Gap between filled and empty levels, change in volume per atom and distance to the site's neighbours of point defects in crystals that contain nitrogen

For 7 point defects in crystals that contain nitrogen, gap between filled and empty levels, change in volume per atom and distance to the site's neighbours were calculated with HSE06 using the unnamed code. The results are given below.

```
crystal  crystal structure                      defect  gap between filled and empty levels (eV)  change in volume (%)  mean distance to neighbours (Å)
ScN              rock salt  Cd-doped, cell of 54 atoms                                     0.000                 0.635                            2.366
CdCN2                 R-3m                      25% Ga                                     0.000                -3.546                            2.279
GaN               wurtzite                    6.25% Re                                     0.716                 0.989                            2.040
Ca2NiN2             I4/mmm   O-doped, cell of 30 atoms                                     2.043                -0.576                            1.866
TaNO                P2_1/c                     4.17% P                                     2.291                 1.763                            2.361
Mg3BN3            P6_3/mmc  In-doped, cell of 56 atoms                                     2.371                 2.370                            1.911
MgGeN2              Pna2_1   P-doped, cell of 32 atoms                                     3.411                 4.341                            2.306
```

On the whole, gap between filled and empty levels follows change in volume per atom. Entries with a larger change in volume per atom mostly show a larger gap between filled and empty levels. The tendency does not hold for Cd-doped ScN compared with O-doped Ca2NiN2. Although the change in volume per atom of Cd-doped ScN is larger (0.635 % against -0.576 %), its gap between filled and empty levels, 0.000 eV, is smaller than the 2.043 eV of O-doped Ca2NiN2.